**Calculated lattice parameter a, minimum optical phonon frequency and refractive index of crystals of space group R-3c that contain oxygen**

Listed below are lattice parameter a, minimum optical phonon frequency and refractive index for 8 crystals of space group R-3c that contain oxygen. None of the values is measured, since all come from PBEsol calculations in Quantum ESPRESSO 7.5.

| crystal | a (Å) | min. optical phonon at Γ (cm⁻¹) | long-wavelength refractive index |
|---|---|---|---|
| LiNbO3 | 5.18 | -200.85 | 2.5 |
| LaYO3 | 6.02 | -132.68 | 2.2 |
| AlInO3 | 5.18 | -139.44 | 2.1 |
| InBO3 | 4.84 | 149.21 | 1.9 |
| ZnCO3 | 4.66 | 145.58 | 1.9 |
| CdCO3 | 4.95 | 86.76 | 1.8 |
| AlBO3 | 4.48 | 313.18 | 1.8 |
| NaNO3 | 5.11 | 61.55 | 1.5 |

Across the table, the minimum optical phonon frequency is highest for AlBO3 and lowest for LiNbO3. The two values are 313.18 cm⁻¹ and -200.85 cm⁻¹. Where the lattice parameter a is larger, the minimum optical phonon frequency is usually lower. One exception concerns LaYO3 and LiNbO3. Of the two, LaYO3 has the larger lattice parameter a, at 6.02 Å compared with 5.18 Å. Its minimum optical phonon frequency of -132.68 cm⁻¹ is nevertheless higher than the -200.85 cm⁻¹ found for LiNbO3. The table lists imaginary phonon frequencies as negative numbers. Any such value indicates that the structure is not stable as it stands.